The values in this table come from r2SCAN+rVV10 calculations in VASP and cover the volume per atom, formation energy and density of 20 crystals that contain indium. We take the mean atomic mass from the formula, not from the calculations.

```
crystal        structure  volume per atom (Å³)  mean atomic mass (u)  formation energy (eV/atom)  density (g/cm³)
ScAlInN3            P3m1                 10.75                    38                      −1.177            5.891
LiInS2              R-3m                 18.52                    46                      −1.155            4.166
InBP2              P-4m2                 17.69                    47                      −0.021            4.401
Y3Sc2In3N8            Cm                 13.05                    51                      −1.341            6.467
GaInN2              P3m1                 13.41                    53                      −0.376            6.581
InGe2SbS5           P3m1                 22.09                    60                      −0.397            4.529
InN              WC type                 13.02                    64                       0.371            8.213
InN            rock salt                 12.53                    64                      −0.041            8.535
LiInSe2             R-3m                 21.36                    70                      −0.991            5.437
In2AsP            Pmn2_1                 26.79                    84                      −0.346            5.200
GaInSe2              R3m                 26.97                    86                      −0.634            5.271
InGe2SbSe5          P3m1                 24.66                    86                      −0.330            5.812
ScInGe2Te5          P3m1                 28.94                   105                      −0.491            6.012
LiIn2Pt          Heusler                 17.38                   108                      −0.594           10.312
La3InN             Pm-3m                 26.85                   109                      −1.096            6.747
In2GeTe4             R3m                 29.92                   116                      −0.285            6.444
InSb           rock salt                 27.82                   118                      −0.053            7.060
In4Te3              R-3m                 30.14                   120                      −0.345            6.628
InTe            P6_3/mmc                 36.08                   121                      −0.438            5.579
InAuSn      half-Heusler                 23.97                   144                      −0.199            9.940
```

Of all entries, InTe reaches the largest volume per atom (36.08 Å³), while ScAlInN3 shows the smallest (10.75 Å³). Crystals with a larger volume per atom mostly have a higher mean atomic mass as well.

The tendency does not hold between ScInGe2Te5 and InAuSn: the volume per atom is 28.94 Å³ for ScInGe2Te5 and 23.97 Å³ for InAuSn, but the mean atomic mass is 105 u for ScInGe2Te5 and 144 u for InAuSn, so ScInGe2Te5 has the lower mean atomic mass. A further exception is LiInS2. Compared with InN (rock salt), it shows a larger volume per atom (18.52 Å³ versus 12.53 Å³) but a mean atomic mass that is lower (46 u versus 64 u).